# Crystals of space group P3m1: densities of states near the Fermi level

This table holds the densities of states near the Fermi level of 12 crystals of space group P3m1. The numbers come from AM05 calculations run in VASP. We did not relax the structures with the same method. The relaxation was done before, with PBE. The column with mean atomic mass is not a result of the calculations. It follows directly from the formula.

```
crystal   mean atomic mass (u)  DOS within 0.2 eV of the Fermi level (states/eV per atom)
NbSiSnC                  62.93                                                       0.84
CoCu                     61.24                                                       0.83
TiNbCN                   41.70                                                       0.76
NbVCN                    42.47                                                       0.68
HfV2SiC2                 55.41                                                       0.61
ZrSiSnC                  62.51                                                       0.55
TaNbCN                   74.97                                                       0.53
NbVN2                    42.97                                                       0.38
SiSnPbC                  91.50                                                       0.33
NbMoCN                   53.72                                                       0.19
AlGaAsN                  46.41                                                       0.14
SnGeSiC                  57.86                                                       0.07
```

In this table, mean atomic mass and density of states near the Fermi level show no clear relation.